# Distance to the site's neighbours and change in volume per atom of point defects in crystals that contain silicon

All values in this table were calculated with r2SCAN, using VASP 6.6.1. It covers the distance to the site's neighbours and change in volume per atom of 9 point defects in crystals that contain silicon.

\begin{tabular}{lrrrr}
\hline
crystal & crystal structure & defect & mean distance to neighbours (Å) & change in volume (\%) \\
\hline
Si4C & I-4m2 & 12.5\% Sb & 2.5384 & 6.87 \\
Si5Ge7 & Cm & 20\% In & 2.5908 & 4.96 \\
Si & diamond & Pb-doped, cell of 54 atoms & 2.5599 & 1.38 \\
ZrHfSi2O8 & P-4m2 & 12.5\% N & 1.8845 & 1.30 \\
Si2GeC & P3m1 & 6.25\% Ga & 2.1524 & 0.26 \\
Si6Ge3Sn & Imm2 & As-doped, cell of 30 atoms & 2.4596 & 0.22 \\
WSiC2 & P3m1 & V-doped, cell of 32 atoms & 1.9607 & -0.63 \\
Zr2HfTiSi4 & Pm & 25\% Nb & 2.7120 & -1.94 \\
ZrPtSi & Pnma & 25\% Ti & 3.0123 & -2.31 \\
\hline
\end{tabular}

The upper end of the distance to the site's neighbours range was 3.0123 Å, for ZrPtSi with 25% Ti. The lower end was 1.8845 Å, for ZrHfSi2O8 with 12.5% N. The change in volume per atom did not follow the distance to the site's neighbours in any evident way. The mean distance to the site's neighbours was 2.2172 Å among the 3 crystals that contain carbon and 2.5365 Å among the rest. Si4C with 12.5% Sb (2.5384 Å) and Pb-doped Si (2.5599 Å) were nearly equal in distance to the site's neighbours. The change in volume per atom, however, was 6.87 % for Si4C with 12.5% Sb and 1.38 % for Pb-doped Si.